The table collects calculated defect formation energy and maximum shift of a host atom for 14 indium interstitials. The method was PBEsol, and the unnamed program.

| crystal | crystal structure | defect | defect formation energy (eV) | max. shift of a host atom (Å) |
|---|---|---|---|---|
| In2Ir | antifluorite | In interstitial, cell of 25 atoms | 0.95 | 2.822 |
| Ga3InSb2As2 | Pmm2 | In interstitial, cell of 33 atoms | 2.15 | 0.322 |
| GaIn3N4 | R3m | In interstitial, cell of 33 atoms | 5.70 | 2.627 |
| InCuO2 | R-3m | In interstitial, cell of 29 atoms | 2.07 | 0.674 |
| ScIn2Cu3O6 | C2/m | In interstitial, cell of 37 atoms | 2.51 | 0.727 |
| Ti6AlInC2 | P4/mmm | In interstitial, cell of 31 atoms | 4.38 | 1.305 |
| Sc6In2O | Fm-3m | In interstitial, cell of 37 atoms | 3.02 | 1.252 |
| InAs | zinc blende | In interstitial, cell of 33 atoms | 3.02 | 0.144 |
| InCu7O4 | C2/m | In interstitial, cell of 37 atoms | 0.94 | 2.416 |
| GaIn4P5 | R3m | In interstitial, cell of 31 atoms | 2.67 | 1.241 |
| InCuSe2 | I-42d | In interstitial, cell of 33 atoms | 2.33 | 1.158 |
| RbInS2 | I4/mcm | In interstitial, cell of 33 atoms | 3.53 | 1.413 |
| Al5In3P8 | Cm | In interstitial, cell of 33 atoms | 4.22 | 0.282 |
| ScGaIn2O6 | R3 | In interstitial, cell of 41 atoms | 5.95 | 0.672 |

In this table, maximum shift of a host atom and defect formation energy show no clear relation to each other. The maximum shift of a host atom of the In interstitial in InCuO2 (0.674 Å) is close to that of the In interstitial in ScGaIn2O6 (0.672 Å). Their defect formation energy, however, differs clearly: 2.07 eV against 5.95 eV. The defect energies are for neutral defects, with atoms exchanged with the pure elements.